The numbers below are calculated, not measured. They give elastic constant C11, Young's modulus and elastic constant C12 for 10 elemental crystals, from LAK runs in VASP.

```json
[
  {"crystal": "Ir", "structure": "fcc", "C11 (GPa)": 559, "Young's modulus (GPa)": 530.8, "C12 (GPa)": 204.95},
  {"crystal": "Ru", "structure": "fcc", "C11 (GPa)": 423, "Young's modulus (GPa)": 412.7, "C12 (GPa)": 207.80},
  {"crystal": "Mo", "structure": "bcc", "C11 (GPa)": 451, "Young's modulus (GPa)": 297.4, "C12 (GPa)": 140.27},
  {"crystal": "Si", "structure": "diamond", "C11 (GPa)": 175, "Young's modulus (GPa)": 179.2, "C12 (GPa)": 58.37},
  {"crystal": "Ta", "structure": "bcc", "C11 (GPa)": 248, "Young's modulus (GPa)": 170.4, "C12 (GPa)": 166.91},
  {"crystal": "Al", "structure": "fcc", "C11 (GPa)": 153, "Young's modulus (GPa)": 124.1, "C12 (GPa)": 67.96},
  {"crystal": "Ti", "structure": "fcc", "C11 (GPa)": 134, "Young's modulus (GPa)": 114.4, "C12 (GPa)": 95.09},
  {"crystal": "Sn", "structure": "diamond", "C11 (GPa)": 58, "Young's modulus (GPa)": 58.2, "C12 (GPa)": 24.24},
  {"crystal": "Au", "structure": "fcc", "C11 (GPa)": 110, "Young's modulus (GPa)": 34.4, "C12 (GPa)": 95.65},
  {"crystal": "Na", "structure": "bcc", "C11 (GPa)": 23, "Young's modulus (GPa)": 21.7, "C12 (GPa)": 12.22}
]
```

- There is a rough trend. A higher elastic constant C11 mostly comes with a higher Young's modulus.
- Mo and Ru go against this. Mo has the higher elastic constant C11 of the two (451 GPa against 423 GPa), but its Young's modulus is lower: 297.4 GPa against 412.7 GPa.
- The Young's modulus ranges from 21.7 GPa for Na to 530.8 GPa for Ir.